For 6 crystals with the zinc-blende structure, the lattice parameter a and density were calculated with VASP at the r2SCAN+D4 level and are given in the table. Unlike the other columns, the mean atomic mass is not calculated but taken from the formula.

| crystal | a (Å) | density (g/cm³) | mean atomic mass (u) |
|---|---|---|---|
| PtTe | 5.956 | 10.14 | 161.3 |
| PtSe | 5.625 | 10.23 | 137.0 |
| SnTe | 7.139 | 4.50 | 123.2 |
| InAs | 6.087 | 5.59 | 94.9 |
| TiTe | 6.202 | 4.88 | 87.7 |
| TiSe | 5.708 | 4.53 | 63.4 |

Crystals with a larger lattice parameter a mostly have a lower density. This does not hold for InAs and TiSe: InAs has the larger lattice parameter a of the two, 6.087 Å compared with 5.708 Å, while its density of 5.59 g/cm³ is higher than the 4.53 g/cm³ of TiSe.